**Substitution energy and change in volume per atom across point defects in crystals that contain copper**

Let me start with what is in the table: 17 point defects in crystals that contain copper and their substitution energy and change in volume per atom, each value from an unnamed-code calculation with r2SCAN.

```
crystal	crystal structure	defect	substitution energy (eV)	change in volume (%)
SrCuO2	P4/mmm	Te-doped, cell of 32 atoms	0.434	3.1
Cu3Ge	P6_3/mmc	Ni-doped, cell of 24 atoms	-0.279	-0.7
In2CuAsSe2	I-4m2	Sb-doped, cell of 30 atoms	1.536	1.4
GaCuHg2Se4	I-4	Ni-doped, cell of 40 atoms	1.555	-0.9
CuInS2	P-4m2	Pb-doped, cell of 32 atoms	1.468	1.9
Cu2ZnSnSe4	I-42m	Re-doped, cell of 40 atoms	2.294	-1.4
LuCu5	F-43m	Pd-doped, cell of 24 atoms	-1.148	0.4
Cu2GeS3	Imm2	N-doped, cell of 30 atoms	1.899	-3.0
Zn2GaCuS4	I-42m	Ag-doped, cell of 32 atoms	2.120	1.2
CaCu2O3	Pmmn	F-doped, cell of 48 atoms	-0.835	0.1
LaCu2Si2	I4/mmm	Co-doped, cell of 25 atoms	0.207	-0.6
Sr2Cu3O5	Cmmm	Ag-doped, cell of 40 atoms	1.065	1.4
Cu4SnP10	R3m	O-doped, cell of 30 atoms	-0.149	-2.0
Cu2GeSe2S	Cmc2_1	P-doped, cell of 36 atoms	0.350	-0.2
Al2CuAgTe4	I-4	Bi-doped, cell of 32 atoms	1.785	0.5
CuBSe2	I-42d	Cl-doped, cell of 32 atoms	0.871	1.4
Cu3SbSe4	I-42m	W-doped, cell of 32 atoms	0.302	-1.2
```

Here the change in volume per atom doesn't say much about the substitution energy, and the two don't line up in any clear way. Nothing in the table has a substitution energy above that of Re-doped Cu2ZnSnSe4, 2.294 eV, or below that of Pd-doped LuCu5, -1.148 eV. The defects are neutral, and their energies are for atoms exchanged with the pure elements.